For 7 crystals of space group R3, static permittivity, band gap, birefringence and refractive index were computed at the PBEsol level with the unnamed code, as listed below.

```
crystal      static relative permittivity  band gap (eV)  birefringence, extraordinary less ordinary index  long-wavelength refractive index
SiBPN4                               6.75            4.1                                             −0.01                             1.950
GaIn3C6N12                          10.31            2.1                                              0.67                             2.070
CaMgSn2O6                           11.05            2.7                                             −0.11                             1.994
Cd2SiGeO6                           13.12            2.0                                              0.06                             2.110
GaIn3O6                             14.07            1.3                                             −0.06                             2.240
Lu2MgHfO6                           15.01            4.5                                             −0.06                             2.054
Zn4SiGe3O12                         19.24            2.1                                             −0.02                             2.150
```

The band gap ranges from 1.3 eV for GaIn3O6 to 4.5 eV for Lu2MgHfO6. A higher refractive index tends to go with a smaller band gap in this set. Counterexample: Lu2MgHfO6, refractive index 2.054, band gap 4.5 eV, against SiBPN4, refractive index 1.950, band gap 4.1 eV. The refractive index is higher for Lu2MgHfO6, the band gap larger.